### Table of density, mean nearest-neighbour distance and effective electron mass for crystals that contain fluorine

The table below lists the density, mean nearest-neighbour distance and effective electron mass of 8 crystals that contain fluorine, all calculated with r2SCAN+D3(BJ)-ATM in the unnamed code.

```
crystal     structure  density (g/cm³)  mean nearest-neighbour distance (Å)  electron mass (mₑ)
SbI3ClF7           P1              3.8                               2.0259                 4.1
ScAuF4           Cmmm              5.4                               2.0748                 0.7
SbI3F8            P-1              4.1                               1.9860                 3.9
InAuF4           Cmmm              6.4                               2.1287                 0.6
GaInF6            R-3              4.9                               1.9114                 0.5
Cs2SnF6         Fm-3m              4.4                               2.2534                 0.7
GaAuF4           Cmmm              6.5                               1.9702                 0.6
Ti3Br5ClF6         C2              3.2                               2.1088                 1.5
```

- SbI3ClF7 has the largest effective electron mass in the table, at 4.1 mₑ. The smallest effective electron mass belongs to GaInF6, at 0.5 mₑ.
- As a rough guide, the crystals whose density is higher are mostly the ones whose effective electron mass is smaller.
- An example that does not fit is InAuF4, whose density of 6.4 g/cm³ is higher than the 4.9 g/cm³ of GaInF6, while its effective electron mass, at 0.6 mₑ, is larger than the 0.5 mₑ of GaInF6.
- If you separate out the 3 crystals that contain gold, their mean effective electron mass is 0.6 mₑ, compared with 2.1 mₑ for the rest.